# Films that contain copper: work function and density of states near the Fermi level

In this section we compare 13 films that contain copper. With PBEsol in SIESTA, we calculate their work function and density of states near the Fermi level, which the table lists. Before these calculations, we relax the crystal structures with r2SCAN.

\begin{tabular}{lrrrr}
\hline
crystal & crystal structure & film & work function (eV) & DOS within 0.2 eV of the Fermi level (states/eV per atom) \\
\hline
Cu2GeS3(010) & Imm2 & 22.1 Å & 4.80 & 0.070 \\
NaCu4S4(11-20) & P-3m1 & 3.8 Å & 4.26 & 0.287 \\
Cu2As(100) & P4/nmm & 9.4 Å & 4.79 & 0.303 \\
Cu4Pd(010) & I4/m & 7.3 Å & 4.53 & 0.318 \\
CuAgSn(001) & I4/mmm & 18.9 Å & 4.34 & 0.318 \\
Ca2CuCl2O2(100) & I4/mmm & 5.7 Å & 4.73 & 0.363 \\
AlCu3Pt4(100) & I4/mmm & 5.9 Å & 5.01 & 0.442 \\
CuAuPdSn2(11-20) & P3m1 & 8.9 Å & 4.43 & 0.459 \\
Ba2LuCu3O6(101) & P4/mmm & 7.2 Å & 3.14 & 0.476 \\
Cu2PdSn(010) & P2\_1/m & 4.4 Å & 4.57 & 0.488 \\
LaCuAuGe2(100) & I-4m2 & 6.4 Å & 3.77 & 0.562 \\
Al4Ni5Cu(110) & P4/mmm & 4.1 Å & 4.63 & 0.626 \\
NiCu2Ag(110) & P4mm & 7.6 Å & 4.53 & 0.680 \\
\hline
\end{tabular}

We find no clear connection between the work function and the density of states near the Fermi level of these crystals. Of all the crystals here, NiCu2Ag(110) shows the highest density of states near the Fermi level, at 0.680 states/eV per atom, while Cu2GeS3(010) shows the lowest density of states near the Fermi level, at 0.070 states/eV per atom.